Listed below are 9 point defects in crystals that contain aluminium with their outward shift of the neighbours, defect formation energy, maximum shift of a host atom and gap between filled and empty levels, each worked out in the unnamed plane-wave code with r2SCAN+D3(BJ)-ATM.

```
crystal     crystal structure                                                defect  mean outward shift of neighbours (Å)  defect formation energy (eV)  max. shift of a host atom (Å)  gap between filled and empty levels (eV)
AlGaInAs3                  Cm  As vacancy (next to 2 Al and 2 In), cell of 35 atoms                                 −0.20                         3.297                            0.5                                       0.0
Al2O3                     R3m             O vacancy (site 1 of 3), cell of 34 atoms                                 −0.12                         6.230                            0.1                                       4.0
ScAlN2                   C2/m     Al-on-Sc antisite (site 1 of 2), cell of 24 atoms                                 −0.07                         1.462                            0.1                                       1.5
Al3GaO6                    Cm             O vacancy (site 5 of 6), cell of 39 atoms                                 −0.05                         7.131                            0.2                                       3.1
AlGaB4N6                   Cm             N vacancy (site 6 of 6), cell of 35 atoms                                  0.04                         5.391                            0.4                                       0.2
GaAlN2                     Cm     Ga-on-Al antisite (site 3 of 3), cell of 48 atoms                                  0.05                         1.958                            0.1                                       3.4
Al2In2AsP3               Amm2     In-on-Al antisite (next to 4 P), cell of 32 atoms                                  0.14                         0.616                            0.2                                       1.7
Al2Ga2SnO8               C2/m                          Ga vacancy, cell of 38 atoms                                  0.16                        10.607                            0.3                                       0.1
ScAl3O6                    R3            Al vacancy (site 2 of 3), cell of 39 atoms                                  0.17                        12.785                            0.2                                       0.1
```

Looking down the gap between filled and empty levels column, the largest value belongs to the O vacancy in Al2O3 (4.0 eV) and the smallest to the As vacancy in AlGaInAs3 (0.0 eV). A larger gap between filled and empty levels mostly goes with a smaller maximum shift of a host atom in this table, although the trend is not strict. Not all crystals follow this pattern. The gap between filled and empty levels is larger for the O vacancy in Al3GaO6 (3.1 eV) than for the Al-on-Sc antisite in ScAlN2 (1.5 eV), whereas the maximum shift of a host atom of the O vacancy in Al3GaO6 (0.2 Å) is larger than that of the Al-on-Sc antisite in ScAlN2 (0.1 Å).